### Calculated formation energy, density, mean nearest-neighbour distance and maximum atomic spin moment of crystals that contain rhodium

Using GPAW 26.7.0 with PBE, I obtained the formation energy, density, mean nearest-neighbour distance and maximum atomic spin moment of 16 crystals that contain rhodium, listed in the table below. Measured volumes are usually slightly smaller than those from PBE. The densities reported here are therefore likely slightly low.

| crystal | structure | formation energy (eV/atom) | density (g/cm³) | mean nearest-neighbour distance (Å) | max. spin moment of an atom (μB) |
|---|---|---|---|---|---|
| MnNiRhPb | F-43m | 0.065 | 11.2 | 2.733 | 3.643 |
| CuPd2Rh3 | P-62m | 0.110 | 11.3 | 2.698 | 0.456 |
| MnNiRhSn | F-43m | −0.240 | 9.4 | 2.684 | 3.574 |
| RhRu | CsCl type | 0.517 | 11.7 | 2.656 | 0.186 |
| MnCoRh6 | P-6m2 | −0.030 | 11.1 | 2.654 | 2.950 |
| Co2PtRh | Cmmm | −0.001 | 13.1 | 2.640 | 1.901 |
| CuRh | Pmma | 0.116 | 10.3 | 2.610 | 0.659 |
| CuRh | CsCl type | 0.157 | 10.4 | 2.586 | 0.825 |
| MnNiRhGe | F-43m | −0.261 | 9.0 | 2.585 | 3.440 |
| Co2RhRu | P4/mmm | 0.118 | 10.8 | 2.576 | 1.135 |
| NiCuRh | I4mm | 0.073 | 9.9 | 2.547 | 0.664 |
| MnNiRhSi | F-43m | −0.393 | 8.0 | 2.543 | 3.378 |
| Co2NiRh | Pmm2 | 0.024 | 9.7 | 2.524 | 1.885 |
| CoRh | P-3m1 | 0.050 | 10.5 | 2.522 | 1.817 |
| Co9RhIr2 | P-62m | 0.055 | 11.6 | 2.509 | 1.791 |
| Co9Rh2Ir | P-62m | 0.052 | 10.7 | 2.507 | 1.826 |

Looking at the formation energies and maximum atomic spin moments together, a higher formation energy is mostly accompanied by a smaller maximum atomic spin moment. The tendency does not hold for MnNiRhPb and Co2PtRh. The formation energy of MnNiRhPb is higher (0.065 eV/atom, against −0.001 eV/atom for Co2PtRh). Its maximum atomic spin moment is larger (3.643 μB, against 1.901 μB). Separating the 5 crystals that contain manganese from the rest gives mean formation energies of −0.172 eV/atom and 0.116 eV/atom, respectively. The formation energy increases monotonically along MnNiRhSi −0.393 eV/atom, MnNiRhGe −0.261 eV/atom, MnNiRhSn −0.240 eV/atom, MnNiRhPb 0.065 eV/atom, where only one element changes down a group.